Below are calculated values of the effective electron mass, band gap and effective hole mass for 17 crystals that contain scandium. The method is r2SCAN, and the program is the unnamed code. These calculations start from structures relaxed with PBEsol. The mean atomic mass follows directly from the formula. No calculation is needed for it.

```
crystal             electron mass (mₑ)  mean atomic mass (u)  band gap (eV)  hole mass (mₑ)
ScAl3Ga2N6 (Cm)                   0.46                  29.1            3.6           2.779
Sc3GaIn2N6 (P3m1)                 0.28                  43.2            1.3           0.624
KScZr2O6 (Amm2)                   1.56                  36.2            4.0           1.795
ScInN2 (C2/m)                     0.48                  46.9            1.9           0.614
SrSc2HfO6 (R32)                   0.56                  45.2            3.5           0.867
Sc5InO9 (Cm)                      1.14                  32.2            3.9           1.271
Sc2In4O9 (Cm)                     0.29                  46.2            2.4           1.247
ScAlGa4In2O12 (P1)                0.29                  38.6            2.9           1.034
Sc2GaIn2N5 (R3m)                  0.41                  45.9            1.5           0.471
YSc3Al2N6 (C2/m)                  0.29                  30.1            0.9           0.381
Sc3AlInN5 (Cm)                    0.51                  34.7            1.6           0.640
SrSc2ZrO6 (Pmc2_1)                1.51                  36.5            4.1           1.702
Sc4InN5 (C2/m)                    0.42                  36.5            1.1           0.551
LaScAl2O6 (P4/nbm)                0.83                  33.4            3.3           2.020
SrSc2ZrO6 (R32)                   0.76                  36.5            3.7           0.890
ScInN2 (P3m1)                     0.22                  46.9            1.2           0.657
ScZnInO4 (R3m)                    0.29                  41.3            2.3           1.905
```

The effective hole mass ranges from 0.381 mₑ for YSc3Al2N6 to 2.779 mₑ for ScAl3Ga2N6. Crystals with a larger effective hole mass mostly have a larger band gap as well. There are exceptions. ScZnInO4 and SrSc2ZrO6 (R32) go against this tendency. The effective hole mass of ScZnInO4 is larger, 1.905 mₑ against 0.890 mₑ. Yet its band gap is smaller, 2.3 eV against 3.7 eV.